Calculated lattice parameter a, density and band gap: crystals of space group P2/m that contain chlorine

What the table holds is the lattice parameter a, density and band gap of 13 crystals of space group P2/m that contain chlorine, and every value comes from a PBE+D3(BJ) calculation run in the unnamed plane-wave code.

```json
[
  {"crystal": "AlCuCl4", "a (Å)": 5.77, "density (g/cm³)": 3.091, "band gap (eV)": 1.7},
  {"crystal": "CaCdCl4", "a (Å)": 5.83, "density (g/cm³)": 3.099, "band gap (eV)": 3.8},
  {"crystal": "ScCuCl4", "a (Å)": 5.86, "density (g/cm³)": 3.115, "band gap (eV)": 0.5},
  {"crystal": "YCuCl4", "a (Å)": 5.97, "density (g/cm³)": 3.390, "band gap (eV)": 1.2},
  {"crystal": "GaCuCl4", "a (Å)": 5.76, "density (g/cm³)": 3.599, "band gap (eV)": 0.7},
  {"crystal": "TaSbCl8", "a (Å)": 5.89, "density (g/cm³)": 3.614, "band gap (eV)": 0.7},
  {"crystal": "CuSbCl4", "a (Å)": 5.92, "density (g/cm³)": 3.665, "band gap (eV)": 0.6},
  {"crystal": "InCuCl4", "a (Å)": 5.79, "density (g/cm³)": 3.859, "band gap (eV)": 0.5},
  {"crystal": "Lu2PBrCl2", "a (Å)": 6.04, "density (g/cm³)": 4.865, "band gap (eV)": 1.8},
  {"crystal": "ScTaP2Cl2", "a (Å)": 5.99, "density (g/cm³)": 4.907, "band gap (eV)": 0.0},
  {"crystal": "ScTaAs2Cl2", "a (Å)": 6.32, "density (g/cm³)": 6.050, "band gap (eV)": 0.0},
  {"crystal": "ScTaSb2Cl2", "a (Å)": 6.50, "density (g/cm³)": 6.507, "band gap (eV)": 0.0},
  {"crystal": "ScTaBi2Cl2", "a (Å)": 6.46, "density (g/cm³)": 8.201, "band gap (eV)": 0.0}
]
```

Nothing in the table has a lattice parameter a above that of ScTaSb2Cl2, 6.50 Å, or below that of GaCuCl4, 5.76 Å. There's a trend here: go to a higher density and the lattice parameter a tends to be larger too. One exception is InCuCl4 against YCuCl4: InCuCl4 has the higher density (3.859 g/cm³ against 3.390 g/cm³), yet its lattice parameter a is smaller, 5.79 Å against 5.97 Å. On average, the 5 crystals that contain tantalum come to a lattice parameter a of 6.23 Å, while the remaining crystals average 5.87 Å.